# Effective electron mass and birefringence of crystals of space group R-3 that contain oxygen

I ran PBEsol calculations in VASP 6.6.1 for 9 crystals of space group R-3 that contain oxygen. The table gives their effective electron mass and birefringence.

```
crystal,electron mass (mₑ),"birefringence, extraordinary less ordinary index"
La2MgTiO6,2.122,-0.07
Na2MgC2O6,1.166,-0.16
La2AlInO6,0.685,-0.09
Li8GeO6,0.651,0.02
CaAl2SnO6,0.428,-0.12
LiSbO3,0.427,-0.20
CaSnO3,0.370,-0.09
SrSnO3,0.349,-0.09
MgGeO3,0.333,-0.09
```

La2MgTiO6 comes out with the largest effective electron mass, 2.122 mₑ. At the other end is MgGeO3, with 0.333 mₑ. Sorting by birefringence doesn't bring the effective electron mass into any clear order. The mean effective electron mass is 1.207 mₑ for the 3 crystals that contain magnesium. It is 0.485 mₑ for all others.